Density of states near the Fermi level and surface energy in films that contain oxygen

The table lists the density of states near the Fermi level and surface energy of 6 films that contain oxygen, calculated with r2SCAN+D3(BJ) in the unnamed plane-wave code.

\begin{tabular}{lrrrr}
\hline
crystal & crystal structure & film & DOS within 0.2 eV of the Fermi level (states/eV per atom) & surface energy (J/m²) \\
\hline
Sc6In2O(111) & Fm-3m & 20.5 Å & 1.2 & 1.5 \\
IrO2(110) & I4\_1/amd & 8.2 Å & 0.6 & 2.0 \\
Sr2Cu3O5(100) & Cmmm & 7.8 Å & 0.7 & 1.3 \\
Ti6NO2(11-20) & P-31m & 7.7 Å & 1.2 & 3.2 \\
Ti2AlO5(001) & Cmcm & 9.7 Å & 0.5 & 1.8 \\
Zr3O2(10-11) & R-3c & 6.9 Å & 0.7 & 2.1 \\
\hline
\end{tabular}

Knowing the density of states near the Fermi level of a crystal in this table says little about its surface energy.